**Computed values of mean nearest-neighbour distances for crystals of three elements**

Using SevenNet-l3i5 in SevenNet 0.13.0, the mean nearest-neighbour distances were calculated for 17 crystals of three elements, and these values make up the table below. It should be said that the mean atomic mass does not come from the calculations but simply from the formula of each crystal.

```
crystal,structure,mean nearest-neighbour distance (Å),mean atomic mass (u)
LiAlO2,Cmmm,1.83,16.5
ZrSi3O8,P3m1,1.65,25.3
B2AsN,R3m,1.71,27.6
AlCuO2,P6_3/mmc,1.89,30.6
MgZn7O8,Pm,2.00,38.1
ScMn3S4,R-3m,2.57,42.3
AlIn3N4,Pm-3m,2.30,53.4
HfZnO3,R32,2.03,58.4
V6NiSn,Pm-3,2.36,60.4
CdGeP2,P-4m2,2.42,61.7
TiWN2,P3m1,1.94,64.9
Ag3SF2,Immm,2.45,65.6
Co6PdIr,Pmm2,2.49,81.5
FeCoSn2,P6/mmm,2.62,88.0
CoRu2Sn,Pm-3m,2.61,94.9
MnNiBi2,P-3m1,2.75,132.9
NiPdW2,Pmmm,2.65,133.2
```

There is a tendency in the table for a higher mean atomic mass to go together with a larger mean nearest-neighbour distance, even if not every crystal fits it. Not all crystals fit this pattern, as the case of TiWN2 and ScMn3S4 shows: the mean atomic mass of TiWN2 is higher (64.9 u against 42.3 u), while its mean nearest-neighbour distance is smaller (1.94 Å against 2.57 Å).